Calculated surface energy and mean nearest-neighbour distance of films that contain iridium

For 8 films that contain iridium, the surface energy and mean nearest-neighbour distance were calculated with PET-MAD-S 1.6 using UPET, and the results are collected in the following table.

| crystal | crystal structure | film | surface energy (J/m²) | mean nearest-neighbour distance (Å) |
|---|---|---|---|---|
| PtIrSi2(100) | Pmn2_1 | 3.5 Å | 1.48 | 2.3630 |
| Ir2SbAsS2(001) | P2_1 | 5.9 Å | 1.22 | 2.3737 |
| Al9Ir2(001) | P2_1/c | 13.1 Å | 1.83 | 2.4959 |
| AlIr(11-20) | R-3m | 7.0 Å | 2.32 | 2.5290 |
| IrRe3(100) | I4/mmm | 3.9 Å | 3.50 | 2.5346 |
| Zr2Ir(101) | I4/mcm | 4.3 Å | 1.78 | 2.5550 |
| RhIr3(100) | I4/mmm | 5.7 Å | 2.91 | 2.6274 |
| IrW(100) | Pmma | 8.9 Å | 2.90 | 2.6505 |

As a rule, though not without exceptions, the crystals whose mean nearest-neighbour distance is larger are also those whose surface energy is higher. Not every pair follows this rule. With 2.5550 Å against 2.5290 Å, Zr2Ir(101) has a larger mean nearest-neighbour distance than AlIr(11-20), but its surface energy is lower: 1.78 J/m² compared with 2.32 J/m².

IrW(100) and IrRe3(100) also do not follow the tendency. Of the two, IrW(100) has the larger mean nearest-neighbour distance, 2.6505 Å against 2.5346 Å. Its surface energy, however, is lower, at 2.90 J/m² against 3.50 J/m² for IrRe3(100). In this set, IrRe3(100) stands at the top in surface energy, with 3.50 J/m², and Ir2SbAsS2(001) at the bottom, with 1.22 J/m². Little separates AlIr(11-20) and IrRe3(100) in mean nearest-neighbour distance (2.5290 Å and 2.5346 Å), but their surface energy clearly differs, at 2.32 J/m² and 3.50 J/m² respectively.